## Crystals that contain nickel: formation energy, density and mean nearest-neighbour distance

This table contains 10 crystals that contain nickel with their formation energy, density and mean nearest-neighbour distance, calculated with r2SCAN in the unnamed code. Unlike the other columns, mean atomic mass does not come from the calculations but from the formula.

| crystal | formation energy (eV/atom) | density (g/cm³) | mean atomic mass (u) | mean nearest-neighbour distance (Å) |
|---|---|---|---|---|
| NiC (Cmcm) | 0.5850 | 7.2 | 35.4 | 1.684 |
| Ni8Si7Ge (Pm) | −0.4434 | 6.4 | 46.2 | 2.272 |
| NiPdSi2 (P2_1/m) | −0.4723 | 6.9 | 55.3 | 2.330 |
| Ni3PtSi8 (Cmmm) | −0.3452 | 6.0 | 49.7 | 2.350 |
| NiCuSi4 (R-3m) | −0.0374 | 4.7 | 39.1 | 2.356 |
| Ni5SiAs (P4/mmm) | −0.3445 | 8.1 | 56.6 | 2.368 |
| Ni2PBr (P-6m2) | −0.2352 | 6.2 | 57.1 | 2.390 |
| Al3Ni2Ru (P4/mmm) | −0.7140 | 6.7 | 49.9 | 2.510 |
| In2NiCu (C2/m) | −0.1567 | 8.3 | 88.0 | 2.605 |
| LaNiBi (half-Heusler) | −0.7610 | 9.0 | 135.5 | 2.904 |

Of all entries, LaNiBi has the largest mean nearest-neighbour distance, at 2.904 Å, and NiC the smallest, at 1.684 Å. In most cases, the larger the mean nearest-neighbour distance, the higher the mean atomic mass. One exception: mean nearest-neighbour distance is 2.356 Å for NiCuSi4 and 2.330 Å for NiPdSi2, while mean atomic mass is 39.1 u for NiCuSi4 and 55.3 u for NiPdSi2, so the mean atomic mass of NiCuSi4 is lower despite its larger mean nearest-neighbour distance.